## Computed Poisson's ratio, longitudinal speed of sound, transverse speed of sound and volume per atom for crystals of three elements

We calculated the Poisson's ratio, longitudinal speed of sound, transverse speed of sound and volume per atom of 19 crystals of three elements using MACE-MPA-0 as implemented in MACE, and the results are collected in the following table.

| crystal | structure | Poisson's ratio | longitudinal speed of sound (km/s) | transverse speed of sound (km/s) | volume per atom (Å³) |
|---|---|---|---|---|---|
| AlGa5N6 | P31m | 0.2339 | 7.3 | 4.31 | 11.52 |
| KNbO3 | cubic perovskite | 0.2374 | 8.1 | 4.76 | 13.35 |
| Mg5HgO6 | Cmmm | 0.2669 | 6.6 | 3.75 | 10.71 |
| Ga5As3P2 | Imm2 | 0.2694 | 5.2 | 2.94 | 22.46 |
| Zr3VN4 | Cmmm | 0.2758 | 7.2 | 4.03 | 11.45 |
| WSiC2 | P6_3mc | 0.2839 | 5.6 | 3.09 | 11.48 |
| TiCo2Ag | P4/mmm | 0.3085 | 5.6 | 2.97 | 13.29 |
| AlGaS3 | Cm | 0.3105 | 5.9 | 3.11 | 19.58 |
| AlCoAg | I4mm | 0.3117 | 4.9 | 2.59 | 14.05 |
| VSiC2 | P3m1 | 0.3118 | 8.3 | 4.35 | 11.06 |
| Al3InS6 | Cm | 0.3151 | 6.0 | 3.09 | 20.58 |
| Hf3NbO8 | Pm-3m | 0.3251 | 6.5 | 3.29 | 10.82 |
| Cu3AgPt | R3m | 0.3396 | 4.2 | 2.08 | 14.11 |
| Ga2Pd5Pt | I4/mmm | 0.3468 | 4.2 | 2.06 | 15.32 |
| TmInAu2 | Heusler | 0.3558 | 3.1 | 1.46 | 21.00 |
| NbCrN2 | P3m1 | 0.3568 | 6.4 | 3.03 | 11.42 |
| MgCr2Se4 | spinel | 0.3638 | 4.4 | 2.03 | 22.38 |
| CuAu2Sn3 | P-6m2 | 0.3906 | 3.0 | 1.28 | 22.38 |
| HfGeO4 | F-43m | 0.4136 | 5.8 | 2.23 | 25.56 |

The volume per atom ranges from 10.71 Å³ for Mg5HgO6 to 25.56 Å³ for HfGeO4. Across the table, the transverse speed of sound generally runs opposite to the volume per atom: where the volume per atom is larger, the transverse speed of sound is usually lower. For KNbO3 and Hf3NbO8 the tendency does not hold. With 13.35 Å³, the volume per atom of KNbO3 is larger than the 10.82 Å³ of Hf3NbO8, yet its transverse speed of sound, 4.76 km/s, is higher than 3.29 km/s.